This table holds 9 nitrogen vacancies. Its columns give the maximum shift of a host atom, defect formation energy and outward shift of the neighbours. All values came from PBEsol calculations in VASP.

| crystal | crystal structure | defect | max. shift of a host atom (Å) | defect formation energy (eV) | mean outward shift of neighbours (Å) |
|---|---|---|---|---|---|
| AlIn5N6 | P3m1 | N vacancy (site 5 of 6), cell of 35 atoms | 0.096 | 1.567 | -0.086 |
| Ge3Sn3N8 | P-6 | N vacancy (next to 2 Ge and 1 Sn), cell of 27 atoms | 0.461 | 1.685 | -0.141 |
| GaInN2 | P3m1 | N vacancy (next to 1 Ga and 3 In), +1.5% biaxial strain in the (0001) plane, cell of 31 atoms | 0.167 | 1.770 | -0.043 |
| ZrWN2 | P-6 | N vacancy, cell of 35 atoms | 0.121 | 2.446 | -0.028 |
| Ga5InN6 | R3 | N vacancy (site 3 of 4), cell of 23 atoms | 0.356 | 3.037 | -0.085 |
| Si3Sn3N8 | C2 | N vacancy (site 3 of 4), cell of 27 atoms | 0.398 | 3.044 | 0.175 |
| Hf2NbN3 | Immm | N vacancy (site 1 of 2), cell of 29 atoms | 0.046 | 3.087 | 0.028 |
| Zr3HfNbN5 | Cm | N vacancy (next to 1 Hf and 5 Zr), cell of 29 atoms | 0.055 | 3.601 | 0.050 |
| Ti2InN3 | P-3m1 | N vacancy (next to 6 Ti), cell of 23 atoms | 0.082 | 3.959 | 0.081 |

Of all the crystals, the N vacancy in Ti2InN3 reached the highest defect formation energy: 3.959 eV. The N vacancy in AlIn5N6 had the lowest defect formation energy: 1.567 eV. We saw a tendency in the table. Where the outward shift of the neighbours was larger, the defect formation energy was mostly higher too. The N vacancy in Si3Sn3N8 went against this. Its outward shift of the neighbours was larger than that of the N vacancy in Zr3HfNbN5 (0.175 Å against 0.050 Å). Yet its defect formation energy was lower: 3.044 eV against 3.601 eV. The N vacancy in AlIn5N6 and the N vacancy in Ga5InN6 had nearly the same outward shift of the neighbours, -0.086 Å and -0.085 Å. Their defect formation energy differed clearly: 1.567 eV against 3.037 eV. All defects were neutral. Atoms were exchanged with the pure elements to get the energies.